The table below lists the band gap and lattice parameter a of 6 crystals of space group I-42m that contain oxygen, which I calculated with MS2 in VASP.

| crystal | band gap (eV) | a (Å) |
|---|---|---|
| KLaTi2O6 | 2.31 | 5.50 |
| NaLaTi2O6 | 2.46 | 5.43 |
| CaZr2PbO6 | 3.39 | 5.69 |
| KLaZr2O6 | 4.01 | 5.74 |
| BaCaZr2O6 | 4.03 | 5.76 |
| SrCaZr2O6 | 4.11 | 5.70 |

BaCaZr2O6 has the largest lattice parameter a in the table, at 5.76 Å, and NaLaTi2O6 the smallest lattice parameter a, at 5.43 Å. I see a tendency for the band gap to follow the lattice parameter a: where the lattice parameter a is larger, the band gap is mostly larger too. An example against the trend: KLaTi2O6 has a larger lattice parameter a than NaLaTi2O6, 5.50 Å compared with 5.43 Å, and still a smaller band gap, 2.31 eV compared with 2.46 eV. Taking only the 3 crystals that contain calcium, I get a mean lattice parameter a of 5.72 Å, compared with 5.56 Å for all other entries.

Whether all of these crystals can actually be made is not something these calculations show. Some of them exist only on paper.